Oxygen vacancies, outward shift of the neighbours and maximum shift of a host atom

For 12 oxygen vacancies I calculated the outward shift of the neighbours and maximum shift of a host atom with MACE-MPA-0, using MACE. The results are in the table below.

```
crystal     crystal structure                                                                defect  mean outward shift of neighbours (Å)  max. shift of a host atom (Å)
HfSi3O8                  C2/m                             O vacancy (site 3 of 3), cell of 23 atoms                                -0.195                           0.65
YPO4                 I4_1/amd                                           O vacancy, cell of 35 atoms                                -0.182                           0.19
Ca3P2O8                  R-3m                             O vacancy (2-fold site), cell of 51 atoms                                -0.159                           0.16
Al2SiO5                  Pnnm                             O vacancy (site 1 of 4), cell of 31 atoms                                -0.141                           0.31
MgZnO2                 P4/mmm                   O vacancy (next to 2 Mg and 4 Zn), cell of 31 atoms                                -0.091                           0.20
MgZn2O3                  C2/m                             O vacancy (site 2 of 4), cell of 23 atoms                                -0.059                           0.48
Mg5ZnO6                  P2/m                             O vacancy (site 3 of 4), cell of 23 atoms                                -0.034                           0.29
ScInO3                    R3c                                           O vacancy, cell of 39 atoms                                -0.014                           0.48
SrMn2O4                I4_1/a                             O vacancy (site 2 of 2), cell of 27 atoms                                 0.064                           0.59
BaSr2Ti3O9             P4/mmm                             O vacancy (site 1 of 4), cell of 29 atoms                                 0.116                           0.25
LiInO                  P4/mmm  O vacancy, −1.5% biaxial strain in the (001) plane, cell of 23 atoms                                 0.122                           0.18
ZrTiPb2O6                I4mm                            O vacancy (next to 1 Ti), cell of 29 atoms                                 0.547                           0.55
```

I see no clear relation between outward shift of the neighbours and maximum shift of a host atom in this table.